# Films with (110) faces: minimum direct gap, electron affinity and ionisation energy

This section reports calculated minimum direct gap, electron affinity and ionisation energy for 6 films with (110) faces. All values come from LDA calculations carried out in SIESTA 5.4.2. Note on method: the structures were relaxed with HSE06 ahead of, and independently of, the calculations reported here.

```
crystal	crystal structure	film	minimum direct gap (eV)	electron affinity (eV)	ionisation energy (eV)
CdSn4Se5(110)	I4/m	13.2 Å	0.767	3.995	4.47
Cs4TlCl5(110)	I4	15.1 Å	4.011	1.004	5.01
GaAlAs2(110)	I-42d	10.0 Å	1.233	4.423	5.23
TaNO(110)	P2_1/c	7.0 Å	1.856	3.871	5.57
HfO2(110)	Pca2_1	3.6 Å	4.199	2.450	6.59
ScTaO4(110)	P2/c	7.3 Å	3.514	3.447	6.91
```

At 4.423 eV, the electron affinity of GaAlAs2(110) exceeds that of every other entry, and at 1.004 eV, the electron affinity of Cs4TlCl5(110) is below all the rest. Taken as a whole, the table suggests that a smaller minimum direct gap usually accompanies a larger electron affinity. GaAlAs2(110) and CdSn4Se5(110) illustrate an exception: the electron affinity of GaAlAs2(110) (4.423 eV) is larger than that of CdSn4Se5(110) (3.995 eV), but the minimum direct gap of GaAlAs2(110) (1.233 eV) is larger than that of CdSn4Se5(110) (0.767 eV).